Calculated densities of crystals of space group P4/mmm

In this section I turn to 8 crystals of space group P4/mmm. Their densities, as listed below, come from calculations with r2SCAN that I carried out in the unnamed code. I have included the mean atomic mass for reference. It is taken from the formula, not computed.

| crystal | density (g/cm³) | mean atomic mass (u) |
|---|---|---|
| Ta4O | 15.935 | 148.0 |
| TaSn | 12.683 | 149.8 |
| LaLuAs2 | 7.254 | 115.9 |
| CdS | 6.196 | 72.2 |
| KYSe2 | 4.336 | 71.5 |
| Al3Cu | 4.108 | 36.1 |
| Ca2SeO | 3.511 | 43.8 |
| BaCaS2 | 3.490 | 60.4 |

I find that density and mean atomic mass tend to rise together: where the density is higher, the mean atomic mass is usually higher as well. Consider Al3Cu and BaCaS2. The density is 4.108 g/cm³ for Al3Cu and 3.490 g/cm³ for BaCaS2, so Al3Cu has the higher density. Its mean atomic mass, however, is lower: 36.1 u, as against 60.4 u. I attribute the lower density of BaCaS2 to the room its atoms take up alone: 28.7 Å³ per atom, against 14.6 Å³ in Al3Cu. This outweighs the greater mean atomic mass of BaCaS2. Of the crystals in the table, Ta4O has the highest density, 15.935 g/cm³, and BaCaS2 the lowest, 3.490 g/cm³.